# The lattice parameter a, formation energy and density of crystals of space group P3m1 that contain nitrogen

None of the values in this table are measured. The lattice parameter a, formation energy and density of these 11 crystals of space group P3m1 that contain nitrogen come from PBE calculations carried out in CP2K. Unlike the other columns, the mean atomic mass needs no calculation, since the formula alone fixes it.

\begin{tabular}{lrrrr}
\hline
crystal & a (Å) & mean atomic mass (u) & formation energy (eV/atom) & density (g/cm³) \\
\hline
Al3BN4 & 3.0087 & 18.47 & -1.15 & 3.23 \\
B3AsPN & 3.0986 & 25.39 & -0.06 & 3.99 \\
Al6SbN5 & 3.1258 & 29.47 & -1.10 & 3.71 \\
Ga2InBN4 & 3.1790 & 40.14 & -0.12 & 5.80 \\
ZnGeN2 & 3.2258 & 41.51 & 0.04 & 5.69 \\
Ga2InN3 & 3.3463 & 49.38 & -0.23 & 6.15 \\
In8P3N5 & 3.8213 & 67.59 & 0.08 & 5.67 \\
Ga5InAs5N & 4.0027 & 71.00 & -0.14 & 5.16 \\
Ta2NbCN2 & 2.9845 & 82.47 & -0.95 & 12.33 \\
Ta2W3C2N3 & 2.9229 & 97.95 & -0.65 & 15.38 \\
HgSnAsN & 4.0259 & 102.06 & 0.51 & 7.15 \\
\hline
\end{tabular}

A higher formation energy usually goes with a larger lattice parameter a in this table. This is a tendency, and it has exceptions. The tendency does not hold everywhere. Take B3AsPN and Ga2InN3: B3AsPN has the higher formation energy, -0.06 eV/atom against -0.23 eV/atom, but its lattice parameter a of 3.0986 Å is smaller than the 3.3463 Å of Ga2InN3. The mean formation energy is 0.10 eV/atom for the 3 crystals that contain arsenic and -0.51 eV/atom for all the others.